## Computed outward shift of the neighbours, gap between filled and empty levels, defect formation energy and maximum shift of a host atom for point defects in crystals that contain tungsten

For 7 point defects in crystals that contain tungsten, the table gives the outward shift of the neighbours, gap between filled and empty levels, defect formation energy and maximum shift of a host atom as obtained from rev-vdW-DF2 calculations carried out with CP2K 2026.2.

| crystal | crystal structure | defect | mean outward shift of neighbours (Å) | gap between filled and empty levels (eV) | defect formation energy (eV) | max. shift of a host atom (Å) |
|---|---|---|---|---|---|---|
| WMoSe3S | P3m1 | Se-on-W antisite, cell of 24 atoms | 0.09 | 0.019 | 5.225 | 0.17 |
| W2Mo2SeS7 | Pm | S-on-Mo antisite (next to 6 S), cell of 24 atoms | 0.03 | 0.074 | 5.782 | 0.07 |
| W3Se2S4 | P3m1 | Se-on-S antisite (site 4 of 4), cell of 36 atoms | 0.03 | 0.823 | 0.719 | 0.04 |
| WMoTe2Se2 | P3m1 | W vacancy, cell of 23 atoms | 0.01 | 0.000 | 2.603 | 0.38 |
| WMoTe4 | P-6m2 | W vacancy, cell of 23 atoms | -0.05 | 0.000 | 1.955 | 0.36 |
| WMoSe4 | P-6m2 | Se vacancy (next to 3 Mo), cell of 23 atoms | -0.05 | 0.228 | 3.081 | 0.06 |
| W3MoTe4Se4 | Pm | Te vacancy (site 1 of 4), cell of 23 atoms | -0.07 | 0.000 | 2.643 | 0.14 |

Of the crystals listed, the W vacancy in WMoTe2Se2 has the largest maximum shift of a host atom, 0.38 Å, and the Se-on-S antisite in W3Se2S4 the smallest, 0.04 Å. There is a general tendency in the table for the gap between filled and empty levels to be smaller when the maximum shift of a host atom is larger. The trend does not hold for the Se-on-W antisite in WMoSe3S and the Te vacancy in W3MoTe4Se4. With 0.17 Å, the Se-on-W antisite in WMoSe3S has the larger maximum shift of a host atom (against 0.14 Å for the Te vacancy in W3MoTe4Se4), but its gap between filled and empty levels is larger: 0.019 eV against 0.000 eV. The mean maximum shift of a host atom is 0.29 Å for the 3 crystals that contain tellurium and 0.09 Å for all other crystals in the table.

Each defect is neutral, and its energy is given for atoms exchanged with the pure elements.